Data set on crystals of space group R-3m that contain sulfur, with formation energy, elastic constant C12, maximum zone-centre phonon frequency without LO shift and longitudinal speed of sound

PET-OMat-S calculations in UPET gave the formation energy, elastic constant C12, maximum zone-centre phonon frequency without LO shift and longitudinal speed of sound listed here for 11 crystals of space group R-3m that contain sulfur.

| crystal | formation energy (eV/atom) | C12 (GPa) | max. phonon at Γ, no LO shift (cm⁻¹) | longitudinal speed of sound (km/s) |
|---|---|---|---|---|
| Li4SeS | -1.311 | 20.2 | 396.6 | 5.685 |
| Ti2Ni3S2 | -0.451 | 86.9 | 377.1 | 5.811 |
| LiGaS2 | -0.865 | 41.9 | 339.4 | 5.876 |
| TiSn3S8 | -0.563 | 21.0 | 317.0 | 4.279 |
| MoSn3S8 | -0.384 | 17.4 | 299.2 | 3.915 |
| KAsS2 | -0.537 | 21.1 | 269.5 | 5.175 |
| Mn2TeS | -0.275 | 32.2 | 233.1 | 4.045 |
| Ag2SeS | 0.036 | 63.4 | 203.2 | 3.906 |
| Ge8Te4SeS3 | -0.111 | 19.0 | 170.4 | 3.851 |
| K4SeS | -1.085 | 12.7 | 165.9 | 3.766 |
| Hg2SeS | 0.003 | 46.8 | 160.7 | 3.072 |

Where the longitudinal speed of sound was higher, the maximum zone-centre phonon frequency without LO shift was mostly higher too. LiGaS2 and Li4SeS did not fit the tendency. LiGaS2 had the higher longitudinal speed of sound, 5.876 km/s against 5.685 km/s, and still the lower maximum zone-centre phonon frequency without LO shift, 339.4 cm⁻¹ against 396.6 cm⁻¹. Averaged over the 5 crystals that contain selenium, the maximum zone-centre phonon frequency without LO shift was 219.4 cm⁻¹. For the rest it was 305.9 cm⁻¹.